Crystals of four elements: net spin moments per atom

Calculations with WC in GPAW provided the net spin moments per atom of 13 crystals of four elements, which are summarized in the table below. Structural relaxation had been done separately, with PBEsol, prior to the calculations reported here. Note on the table: the mean atomic mass follows from the formula and is not an output of the calculations.

```
crystal      structure  mean atomic mass (u)  net moment per atom (μB)
TiAl2GaO6           R3                 26.75                      0.10
TiAlGa2O6           R3                 31.03                      0.10
Fe5CoNi2B8          Pm                 33.88                      0.23
NbV2WO8           Cmm2                 42.22                      0.22
LaInNi2O6           R3                 46.71                      0.08
In2FeRuO6           R3                 48.25                      0.36
Fe3NiAsP        Pmn2_1                 55.35                      0.65
TiRu2BiO6           R3                 55.50                      0.09
ZrHfCrN3          I4mm                 60.62                      0.41
CeFePO          P4/nmm                 60.73                      0.01
HfCrCN              Cm                 64.13                      0.00
Fe3Co2Ni6Pt         Pm                 69.39                      1.24
Fe5Co3NiPt        P4mm                 70.98                      1.94
```

Comparing the net spin moment per atom with the mean atomic mass across the table reveals no consistent pattern. At the upper end of the net spin moment per atom column stands Fe5Co3NiPt with 1.94 μB. At the lower end stands HfCrCN with 0.00 μB.